In the following table, 7 crystals that contain tellurium are compared by their density, volume per atom and density of states near the Fermi level, each value calculated with vdW-DF-cx in SIESTA 5.4.2.

```
crystal	density (g/cm³)	volume per atom (Å³)	DOS within 0.2 eV of the Fermi level (states/eV per atom)
PtTe (R-3m)	11.640	23.017	0.5
PtMoTe2Se2 (Pm)	8.234	23.669	0.7
NbMo2Te4Se2 (P3m1)	7.115	24.718	0.5
HgSnTeSe (P4/mmm)	8.042	27.147	0.3
SnTeSe (P-3m1)	6.135	29.348	0.5
In2Te3 (R-3m)	6.582	30.902	0.3
LaTe (rock salt)	6.666	33.194	0.7
```

In most cases, a crystal with a larger volume per atom has a lower density. Compared with SnTeSe, LaTe has the larger volume per atom (33.194 Å³ against 29.348 Å³). Even so, its density is higher: 6.666 g/cm³ against 6.135 g/cm³. Since density is mean atomic mass divided by volume per atom, a larger volume can be offset by heavier atoms. This is what happens for LaTe, whose atoms average 133 u against 108 u for SnTeSe, which makes LaTe the denser crystal. PtTe has the highest density in the table, 11.640 g/cm³, and SnTeSe the lowest density, 6.135 g/cm³. It should be kept in mind that such calculations say nothing about whether every one of these crystals can be made. Some exist only on paper.